Calculations with r2SCAN, performed in the unnamed plane-wave code, yield the volume per atom, density of states at the Fermi level and density of the 15 crystals of three elements listed below.

| crystal | volume per atom (Å³) | DOS at the Fermi level (states/eV per atom) | density (g/cm³) |
|---|---|---|---|
| Si4Ge3C (P-43m) | 18.012 | 0.03 | 3.94 |
| NiCuSi4 (R-3m) | 13.851 | 0.28 | 4.69 |
| ScTiN2 (P4/mmm) | 10.333 | 0.28 | 4.85 |
| SiGe2Sn (P3m1) | 24.943 | 0.03 | 4.86 |
| CuPdSi4 (R-3m) | 15.334 | 0.26 | 5.10 |
| B2SbN (P3m1) | 12.076 | 0.21 | 5.41 |
| Si3Ge5Pb2 (I-4m2) | 24.985 | 0.02 | 5.73 |
| Zr2SiGe (Pmmm) | 18.853 | 0.36 | 6.24 |
| SrRuO3 (cubic perovskite) | 12.227 | 0.22 | 6.43 |
| TiNb3N4 (Imm2) | 10.571 | 0.46 | 7.51 |
| Nb3CrN4 (Imm2) | 10.211 | 0.35 | 7.86 |
| TaSiC2 (P6_3mc) | 12.288 | 0.32 | 7.87 |
| LiAuSb (half-Heusler) | 21.596 | 0.41 | 8.35 |
| HfAlW (P-6m2) | 17.561 | 0.38 | 12.27 |
| TaAlW (P-6m2) | 16.764 | 0.54 | 12.94 |

With respect to the density of states at the Fermi level, the extremes are TaAlW at 0.54 states/eV per atom and Si3Ge5Pb2 at 0.02 states/eV per atom. Crystals with a higher density tend to have a higher density of states at the Fermi level as well. A counterexample is provided by Si3Ge5Pb2 and NiCuSi4. The density is 5.73 g/cm³ for Si3Ge5Pb2 and 4.69 g/cm³ for NiCuSi4, so that of Si3Ge5Pb2 is higher. The density of states at the Fermi level is 0.02 states/eV per atom for Si3Ge5Pb2 and 0.28 states/eV per atom for NiCuSi4, so that of Si3Ge5Pb2 is lower. The density hardly distinguishes ScTiN2 from SiGe2Sn (4.85 g/cm³ against 4.86 g/cm³). The density of states at the Fermi level, however, is 0.28 states/eV per atom for ScTiN2 and 0.03 states/eV per atom for SiGe2Sn. The mean density of states at the Fermi level is 0.11 states/eV per atom over the 4 crystals that contain germanium and 0.34 states/eV per atom over the remaining ones.